The table lists 11 sheets that contain tungsten together with their minimum direct gap, electron affinity and ionisation energy. All values were calculated with HSE06@PBE in GPAW. The crystal structures were relaxed beforehand with rev-vdW-DF2.

```
crystal                      form  minimum direct gap (eV)  electron affinity (eV)  ionisation energy (eV)
WMoTe4                   3 layers                     1.41                    3.51                    4.78
WMoTe2Se2                2 layers                     1.54                    3.46                    4.97
WBr2O2                   2 layers                     1.98                    5.66                    7.50
WMoSe4               single layer                     2.01                    3.32                    5.33
WMoBr4O4                 2 layers                     2.26                    5.39                    7.56
WSe2       turned 180°, Se over W                     2.22                    3.35                    5.21
WCl2O2               single layer                     3.37                    5.67                    9.00
WTe2       turned 180°, Te over W                     1.47                    3.31                    4.65
WMoTe3Se                 2 layers                     1.62                    3.30                    4.68
WTeSe                    4 layers                     1.91                    3.17                    4.33
WS2                  single layer                     2.42                    3.45                    5.88
```

The minimum direct gap ranges from 1.41 eV for WMoTe4 to 3.37 eV for WCl2O2. So WCl2O2 has the largest value, and WMoTe4 has the smallest. A tendency appears when we sort by the ionisation energy. As the ionisation energy becomes higher, the minimum direct gap mostly becomes larger. An exception to the trend: WMoTe4 has a higher ionisation energy than WTeSe (4.78 eV against 4.33 eV), but a smaller minimum direct gap (1.41 eV against 1.91 eV). Next, compare WBr2O2 with WSe2. This comparison also goes against the tendency. The ionisation energy is 7.50 eV for WBr2O2 and 5.21 eV for WSe2, so the ionisation energy of WBr2O2 is higher. The minimum direct gap is 1.98 eV for WBr2O2 and 2.22 eV for WSe2. Thus the minimum direct gap of WBr2O2 is smaller than that of WSe2.